Defect formation energy and gap between filled and empty levels of point defects in crystals that contain germanium

The table below lists 13 point defects in crystals that contain germanium with their defect formation energy and gap between filled and empty levels, all calculated with PBE in Quantum ESPRESSO.

```
crystal     crystal structure                                               defect  defect formation energy (eV)  gap between filled and empty levels (eV)
Mg2SiGeO6                  R3                  Si-on-Ge antisite, cell of 40 atoms                        −2.907                                      4.50
SiGe                       Pm                     O interstitial, cell of 33 atoms                        −1.971                                      0.32
Si3Ge7                    R3m    Ge-on-Si antisite (site 2 of 3), cell of 30 atoms                        −0.098                                      0.32
Si3Ge5                  P-43m   Si-on-Ge antisite (next to 4 Ge), cell of 32 atoms                        −0.026                                      0.36
SiGe2                      Pm           Si vacancy (site 4 of 4), cell of 23 atoms                         2.240                                      0.00
Si4GeSnN8                 R3m  N vacancy (next to 3 Si and 1 Sn), cell of 27 atoms                         2.642                                      0.00
Si7Ge                     R3m                         Ge vacancy, cell of 31 atoms                         3.214                                      0.00
InCuGeS4                  I-4                   S-on-Ge antisite, cell of 35 atoms                         3.224                                      0.68
Cs2TiGe3O9             P6_3/m           O vacancy (next to 2 Ge), cell of 29 atoms                         3.602                                      2.42
GeSn3O8                  Cmmm            O vacancy (site 3 of 3), cell of 23 atoms                         3.753                                      1.15
SiGe3O8                    P2            O vacancy (site 2 of 4), cell of 23 atoms                         3.985                                      1.58
Y2SiGeO7                   Cm            O vacancy (site 5 of 5), cell of 32 atoms                         5.895                                      2.70
Li2GeTeO6                  R3                         Ge vacancy, cell of 39 atoms                        10.582                                      0.00
```

The extremes of the defect formation energy are the Ge vacancy in Li2GeTeO6 at 10.582 eV and the Si-on-Ge antisite in Mg2SiGeO6 at −2.907 eV. The gap between filled and empty levels does not follow the defect formation energy in any clear way across these crystals. The 9 crystals that contain silicon have a mean defect formation energy of 1.442 eV, against 5.290 eV for the rest. The defects are neutral, and their energies are for atoms exchanged with the pure elements.